# Volume per atom and density of crystals that contain indium

The table below lists the volume per atom and density of 7 crystals that contain indium, all calculated with PBE in VASP 6.6.1.

| crystal | structure | volume per atom (Å³) | density (g/cm³) |
|---|---|---|---|
| MgIn2GeO6 | P-6m2 | 12.29 | 5.71 |
| ZnIn2O4 | spinel | 13.25 | 6.43 |
| In3Pd8Sb | P-6m2 | 17.24 | 10.58 |
| In5As2N3 | I-4m2 | 20.75 | 6.13 |
| InCuAu2Sb | P3m1 | 21.05 | 10.95 |
| InAs | Immm | 23.80 | 6.62 |
| GaIn5Sb6 | P3m1 | 35.45 | 5.36 |

The volume per atom spans the range from 12.29 Å³ for MgIn2GeO6 to 35.45 Å³ for GaIn5Sb6. We looked for a trend between the density and the volume per atom here and found none worth stating. Density is the mean atomic mass per atom divided by the volume per atom. Taking the mass in u and the volume in Å³, the factor 1.6605 gives the value in g/cm³. Averaged over the 3 crystals that contain antimony, the volume per atom is 24.58 Å³. For the remaining crystals the average is 17.52 Å³.